# Point defects in crystals that contain copper compared by distance to the site's neighbours, change in volume per atom and density of states near the Fermi level

Using VASP with PBE+D3(BJ), we obtained the distance to the site's neighbours, change in volume per atom and density of states near the Fermi level of 7 point defects in crystals that contain copper, listed in the table below.

| crystal | crystal structure | defect | mean distance to neighbours (Å) | change in volume (%) | DOS within 0.4 eV of the Fermi level (states/eV per atom) |
|---|---|---|---|---|---|
| CuIBr | P-4m2 | S-doped, cell of 24 atoms | 2.151 | -2.3 | 0.95 |
| Al2Cu | I4/mmm | Ni-doped, cell of 27 atoms | 2.626 | -0.5 | 0.35 |
| ZnCu5Te2S4 | P3m1 | 25% P | 2.220 | -0.4 | 0.45 |
| CuTe | Pmmn | 12.5% Bi | 2.804 | -0.1 | 0.39 |
| Sc2CuSeS3 | P-6m2 | Sb-doped, cell of 28 atoms | 2.887 | 0.7 | 0.40 |
| Sr2CuBr2O2 | I4/mmm | Te-doped, cell of 35 atoms | 3.080 | 0.9 | 0.22 |
| CuSnO2 | P4mm | In-doped, cell of 32 atoms | 2.219 | 4.4 | 0.28 |

At the top of the density of states near the Fermi level range stands S-doped CuIBr with 0.95 states/eV per atom. At the bottom stands Te-doped Sr2CuBr2O2 with 0.22 states/eV per atom. The density of states near the Fermi level and the change in volume per atom tend to move in opposite directions. Where the density of states near the Fermi level is higher, the change in volume per atom is mostly smaller. Sb-doped Sc2CuSeS3 and Ni-doped Al2Cu go against this tendency. Sb-doped Sc2CuSeS3 has the higher density of states near the Fermi level (0.40 states/eV per atom against 0.35 states/eV per atom), yet its change in volume per atom, 0.7 %, is larger than that of Ni-doped Al2Cu, -0.5 %.